This screening covers 12 films with (11-20) faces. For each crystal, the minimum direct gap and electron affinity were computed at the HSE03 level using VASP 6.6.1. The geometries used here come from an earlier relaxation with PBEsol.

| crystal | crystal structure | film | minimum direct gap (eV) | electron affinity (eV) |
|---|---|---|---|---|
| SrCaAl4Si4(11-20) | – | 8 Å, Ca at the surface | 1.24 | 3.337 |
| Ge2SnSe2S(11-20) | P3m1 | 7.9 Å | 1.22 | 3.848 |
| MgZn3O4(11-20) | P3m1 | 8.1 Å | 3.07 | 3.751 |
| Si2Ge(11-20) | P3m1 | 3.9 Å, H-capped | 2.68 | 2.708 |
| Zn3BeSeS3(11-20) | P3m1 | 3.7 Å | 4.28 | 2.639 |
| Cd2SeS(11-20) | – | 8 Å, Se at the surface | 2.60 | 3.850 |
| CdO(11-20) | wurtzite | 7.3 Å | 1.72 | 4.999 |
| B2PN(11-20) | R3m | 7.2 Å | 1.53 | 4.520 |
| BN(11-20) | wurtzite | 6.4 Å | 5.19 | 2.441 |
| Mg2BrCl3(11-20) | P-6m2 | 8.6 Å | 4.16 | 3.232 |
| Pb4SeS3(11-20) | R-3m | 4.2 Å | 2.21 | 2.999 |
| CdZnS2(11-20) | P3m1 | 3.9 Å | 3.55 | 3.227 |

Of all crystals listed, BN(11-20) has the largest minimum direct gap (5.19 eV). Ge2SnSe2S(11-20) has the smallest minimum direct gap (1.22 eV). The electron affinity generally decreases with increasing minimum direct gap. This holds for most, though not necessarily all, of the crystals. Compare MgZn3O4(11-20) with Pb4SeS3(11-20). The minimum direct gap is 3.07 eV for MgZn3O4(11-20) and 2.21 eV for Pb4SeS3(11-20). The electron affinity, however, is 3.751 eV for MgZn3O4(11-20) and 2.999 eV for Pb4SeS3(11-20), so that of MgZn3O4(11-20) is larger. Another exception is found for Cd2SeS(11-20) and SrCaAl4Si4(11-20). The minimum direct gap of Cd2SeS(11-20) is larger, at 2.60 eV compared with 1.24 eV for SrCaAl4Si4(11-20). Yet the electron affinity of Cd2SeS(11-20) is larger, at 3.850 eV compared with 3.337 eV. Splitting the table helps here. The 3 crystals that contain zinc average 3.63 eV in minimum direct gap, and the rest average 2.51 eV.